The table lists the density of states near the Fermi level, mean nearest-neighbour distance, density and Fermi velocity of 10 crystals of space group P-3m1, all calculated with PBE in Quantum ESPRESSO 7.5.

| crystal | DOS within 0.2 eV of the Fermi level (states/eV per atom) | mean nearest-neighbour distance (Å) | density (g/cm³) | mean Fermi velocity (×10⁵ m/s) |
|---|---|---|---|---|
| TiAl2 | 0.95 | 2.839 | 3.370 | 3.811 |
| AlMoN2 | 0.29 | 2.070 | 6.712 | 6.335 |
| VMoN2 | 0.49 | 2.098 | 7.753 | 4.806 |
| CoNiAs2 | 0.69 | 2.424 | 7.812 | 4.395 |
| CoNiTe2 | 0.81 | 2.636 | 8.454 | 3.263 |
| ZnPtSe2 | 0.52 | 2.660 | 8.848 | 5.119 |
| TaAlN2 | 0.22 | 2.097 | 10.018 | 5.163 |
| Ni2Pt | 1.67 | 2.525 | 13.480 | 2.732 |
| HfWN2 | 0.22 | 2.228 | 14.701 | 4.075 |
| PdPt | 2.08 | 2.759 | 16.135 | 2.733 |

Where the Fermi velocity is higher, the density of states near the Fermi level is usually lower. With a Fermi velocity of 5.119 ×10⁵ m/s, ZnPtSe2 exceeds HfWN2 (4.075 ×10⁵ m/s) in this respect, yet the density of states near the Fermi level of ZnPtSe2, 0.52 states/eV per atom, is higher than that of HfWN2, 0.22 states/eV per atom. On average, the Fermi velocity is 5.095 ×10⁵ m/s for the 4 crystals that contain nitrogen and 3.675 ×10⁵ m/s for the rest. The highest Fermi velocity in the table belongs to AlMoN2 (6.335 ×10⁵ m/s), the lowest to Ni2Pt (2.732 ×10⁵ m/s).